### Calculated change in volume per atom and distance to the site's neighbours for point defects in crystals that contain selenium

Calculated values of the change in volume per atom and distance to the site's neighbours are reported for 8 point defects in crystals that contain selenium. All calculations were performed with VASP 6.6.1 at the PBEsol level.

```
crystal,crystal structure,defect,change in volume (%),mean distance to neighbours (Å)
AlGaAg2Se4,I-4,"Ge-doped, cell of 32 atoms",0.993,2.5292
GaCuSe2,I-42d,25% Mg,5.790,2.5675
La4Se3O4,Amm2,"P-doped, cell of 33 atoms",-0.767,3.2628
HfSn3Se8,R-3m,"P-doped, cell of 24 atoms",-1.191,2.5830
GeSeS,Cc,8.33% Sb,-0.222,2.6461
In2SeS,Pmn2_1,12.5% N,-2.982,2.1271
MgCdSe2,I-42d,"Cl-doped, cell of 32 atoms",1.194,2.7423
Mg6SeSO4,P-3m1,"Br-doped, cell of 48 atoms",1.889,2.6164
```

A clear connection between change in volume per atom and distance to the site's neighbours cannot be established from these data. Among the crystals listed, GaCuSe2 with 25% Mg exhibits the largest change in volume per atom, at 5.790 %, while In2SeS with 12.5% N exhibits the smallest, at −2.982 %.